Net spin moment per atom and work function across films that contain platinum

This table holds calculated values of the net spin moment per atom and work function for 20 films that contain platinum. The calculations were done in VASP at the PBE level.

\begin{tabular}{lrrrr}
\hline
crystal & crystal structure & film & net moment per atom (μB) & work function (eV) \\
\hline
MnNi3Pt(100) & – & 8 Å, Mn at the surface & 1.286 & 4.3 \\
NiPt3(111) & Cu3Au type & 6.7 Å & 0.421 & 5.5 \\
Ni5Pt(110) & Pmmm & 4.2 Å & 0.659 & 5.1 \\
Ni2Pt3(001) & – & 10 Å, Ni at the surface & 0.563 & 4.6 \\
Fe2CoPt(010) & Immm & 4.3 Å & 2.071 & 5.0 \\
Ni4Pt3(100) & C2/m & 5.3 Å & 0.597 & 5.2 \\
FeNi3Pt2(110) & – & 12 Å, Fe at the surface & 0.987 & 4.5 \\
CePtSi2(001) & Cmcm & 8.5 Å & 0.021 & 4.0 \\
Co2PtRuSi4(100) & – & 9 Å, Pt at the surface & 0.154 & 4.8 \\
Ga2Fe3Pt3(111) & – & 8 Å, Pt at the surface & 1.032 & 4.8 \\
CoPt(110) & P4/mmm & 7.6 Å & 1.190 & 5.1 \\
NiPt(10-10) & R-3m & 4.7 Å & 0.573 & 5.2 \\
VPtSi(110) & half-Heusler & 8.2 Å & 0.327 & 4.5 \\
Ni2Pt(010) & P2\_1/m & 4.0 Å & 0.705 & 4.8 \\
MnPt3(111) & Cu3Au type & 11.3 Å & 1.135 & 5.2 \\
Co2PdPt(110) & Pmmm & 6.5 Å & 1.186 & 5.0 \\
TiAl2CoPt2(010) & Amm2 & 5.8 Å & 0.077 & 4.5 \\
MnPtTe2(10-10) & P-3m1 & 3.7 Å & 1.228 & 4.5 \\
VPt3(111) & Cu3Au type & 9.0 Å & 0.216 & 5.2 \\
NiCu3Pt(001) & – & 13 Å, Ni at the surface & 0.143 & 4.2 \\
\hline
\end{tabular}

The work function does not follow the net spin moment per atom in any clear way across this table. Fe2CoPt(010) has the largest net spin moment per atom of the table, 2.071 μB. At the other end is CePtSi2(001), with 0.021 μB.